## Calculated density of states near the Fermi level and formation energy for crystals of space group Cmmm

The table below lists the density of states near the Fermi level and formation energy of 6 crystals of space group Cmmm, calculated with PBEsol in VASP 6.6.1. The mean atomic mass follows from the formula alone and is not computed.

```
crystal,DOS within 0.2 eV of the Fermi level (states/eV per atom),formation energy (eV/atom),mean atomic mass (u)
CoW7,0.7,0.1225,168.23
TaMnGa2,0.6,-0.1242,93.83
MnCuCl4,0.5,-0.8177,43.38
ZrHf2WN4,0.3,-1.5130,86.01
Cu2PbO3,0.3,-0.7190,63.71
Zr2GaInN4,0.3,-0.8265,52.88
```

The formation energy is highest for CoW7 and lowest for ZrHf2WN4, at 0.1225 eV/atom and −1.5130 eV/atom respectively. In general, the higher the formation energy, the higher the density of states near the Fermi level, although the trend is not strict. An exception: Cu2PbO3 has a higher formation energy than MnCuCl4 (−0.7190 eV/atom and −0.8177 eV/atom), but the density of states near the Fermi level of Cu2PbO3, 0.3 states/eV per atom, is lower than that of MnCuCl4, 0.5 states/eV per atom. Compare MnCuCl4 and Zr2GaInN4. Their formation energies are close (−0.8177 eV/atom and −0.8265 eV/atom), while their densities of states near the Fermi level are not (0.5 states/eV per atom and 0.3 states/eV per atom).